Minimum direct gaps of crystals that contain tellurium

For 9 crystals that contain tellurium I have computed the minimum direct gaps with PBEsol, using FLEUR. The results are collected in the table below. The crystal structures used here had previously been relaxed with LDA. I have included the mean atomic mass for reference. It is taken from the formula, not computed.

\begin{tabular}{lrrr}
\hline
crystal & structure & mean atomic mass (u) & minimum direct gap (eV) \\
\hline
Pb4Te2SeS & C2/m & 149.4 & 0.33 \\
Mg2TeS & P3m1 & 52.1 & 1.52 \\
Tl2TeCl6 & Fm-3m & 83.2 & 2.44 \\
Cd2TeSe & P3m1 & 107.8 & 0.24 \\
Ca2TeS & P-6m2 & 60.0 & 2.63 \\
Zn2TeS & P3m1 & 72.6 & 0.30 \\
ZnTe & zinc blende & 96.5 & 1.38 \\
Cd3Te2Se & P3m1 & 111.9 & 0.29 \\
BaCuTeF & P4/nmm & 86.9 & 0.79 \\
\hline
\end{tabular}

The largest minimum direct gap in the table belongs to Ca2TeS and the smallest to Cd2TeSe. Looking down the table, I see that the crystals with a larger minimum direct gap mostly show a lower mean atomic mass.

Consider ZnTe and Zn2TeS. The minimum direct gap is 1.38 eV for ZnTe and 0.30 eV for Zn2TeS, so ZnTe has the larger minimum direct gap. Its mean atomic mass, however, is higher: 96.5 u, as against 72.6 u. Averaged over the 3 crystals that contain selenium, the minimum direct gap is 0.29 eV. For the remaining crystals the mean is 1.51 eV.